The table below lists 17 films with (001) faces with their work function, density of states near the Fermi level and mean nearest-neighbour distance, all of them calculated with PBE in CP2K.

```
crystal         crystal structure                     film  work function (eV)  DOS within 0.2 eV of the Fermi level (states/eV per atom)  mean nearest-neighbour distance (Å)
TiW2Si2Ge(001)                  –  12 Å, Ti at the surface                3.05                                                      0.710                                 2.62
NbGe2(001)                 I4/mmm                   17.0 Å                4.29                                                      0.328                                 2.72
HfTi2N3(001)                 Immm                   18.3 Å                3.19                                                      0.430                                 2.13
CdSe(001)               rock salt                    8.6 Å                5.05                                                      0.207                                 2.83
VPt2(001)                    Immm                   12.6 Å                5.22                                                      1.175                                 2.71
TiSi2(001)                   Fddd                    8.5 Å                3.69                                                      0.764                                 2.51
WMo(001)                     Imma                    4.4 Å                4.47                                                      0.833                                 2.58
HfC(001)                rock salt                   16.1 Å                4.26                                                      0.125                                 2.27
Ti2Zn(001)                 I4/mmm                   21.4 Å                3.58                                                      1.219                                 2.77
Cu(001)                         –   7 Å, Cu at the surface                4.53                                                      0.305                                 2.53
Ti2N(001)                  rutile                    4.5 Å                3.22                                                      1.059                                 1.97
Ni3B2P(001)                     –    9 Å, P at the surface                4.70                                                      0.320                                 2.01
LaSe(001)                       –   9 Å, La at the surface                2.47                                                      0.410                                 2.97
ZrNi(001)                    Cmcm                    8.0 Å                4.00                                                      0.952                                 2.58
Pt(001)                       fcc                    6.0 Å                5.64                                                      1.944                                 2.77
ZrSi(001)                    Cmcm                   17.0 Å                3.60                                                      0.372                                 2.58
WSi2(001)                       –   8 Å, Si at the surface                4.60                                                      0.618                                 2.56
```

As far as this table goes, the density of states near the Fermi level and the mean nearest-neighbour distance have no clear connection. Of all the crystals here, the mean nearest-neighbour distance is largest for LaSe(001) (2.97 Å) and smallest for Ti2N(001) (1.97 Å).